## Films that contain aluminium: density of states near the Fermi level and work function

The density of states near the Fermi level and work function given here for 15 films that contain aluminium are computed values. They come from LDA calculations carried out with SIESTA. The crystal structures were relaxed beforehand with PBEsol.

<table>
<tr><th>crystal</th><th>crystal structure</th><th>film</th><th>DOS within 0.2 eV of the Fermi level (states/eV per atom)</th><th>work function (eV)</th></tr>
<tr><td>SrAlGa(11-20)</td><td>P-6m2</td><td>6.6 Å</td><td>1.04</td><td>3.226</td></tr>
<tr><td>MgAl2(0001)</td><td>CdI2 type</td><td>21.5 Å</td><td>0.42</td><td>3.977</td></tr>
<tr><td>Al5Ni2(110)</td><td>C2/m</td><td>10.6 Å</td><td>0.44</td><td>4.008</td></tr>
<tr><td>Al12Mo(001)</td><td>Im-3</td><td>3.8 Å</td><td>0.70</td><td>4.109</td></tr>
<tr><td>TiAl2(010)</td><td>Cmmm</td><td>6.0 Å</td><td>0.43</td><td>4.170</td></tr>
<tr><td>Al2SbAs(010)</td><td>Cm</td><td>13.2 Å</td><td>0.43</td><td>4.270</td></tr>
<tr><td>Mn2ZnAl(110)</td><td>P4/mmm</td><td>3.8 Å</td><td>1.16</td><td>4.275</td></tr>
<tr><td>AlCu(11-20)</td><td>R-3m</td><td>8.2 Å</td><td>0.48</td><td>4.454</td></tr>
<tr><td>AlIn3Pt2(010)</td><td>Cmmm</td><td>6.3 Å</td><td>0.47</td><td>4.507</td></tr>
<tr><td>MnAlGe(100)</td><td>P4/nmm</td><td>7.7 Å</td><td>0.71</td><td>4.608</td></tr>
<tr><td>AlFe(110)</td><td>CsCl type</td><td>8.3 Å</td><td>1.02</td><td>4.617</td></tr>
<tr><td>Al2CuRh(110)</td><td>P4/mmm</td><td>8.4 Å</td><td>0.42</td><td>4.772</td></tr>
<tr><td>AlCo2Cu2(110)</td><td>Imm2</td><td>6.2 Å</td><td>0.85</td><td>4.933</td></tr>
<tr><td>AlCo2Rh(110)</td><td>Pmmm</td><td>4.2 Å</td><td>1.06</td><td>4.942</td></tr>
<tr><td>Al2CoIr(110)</td><td>Heusler</td><td>16.5 Å</td><td>0.36</td><td>5.014</td></tr>
</table>

Of all crystals listed, Al2CoIr(110) has the largest work function (5.014 eV). SrAlGa(11-20) has the smallest work function (3.226 eV). The data give no sign of a systematic connection between density of states near the Fermi level and work function.

Averaged over the 3 crystals that contain cobalt, the work function is 4.963 eV. Averaged over the rest, it is 4.249 eV. In density of states near the Fermi level, SrAlGa(11-20) and AlCo2Rh(110) are almost the same, with 1.04 states/eV per atom and 1.06 states/eV per atom. In work function, they differ markedly, with 3.226 eV and 4.942 eV.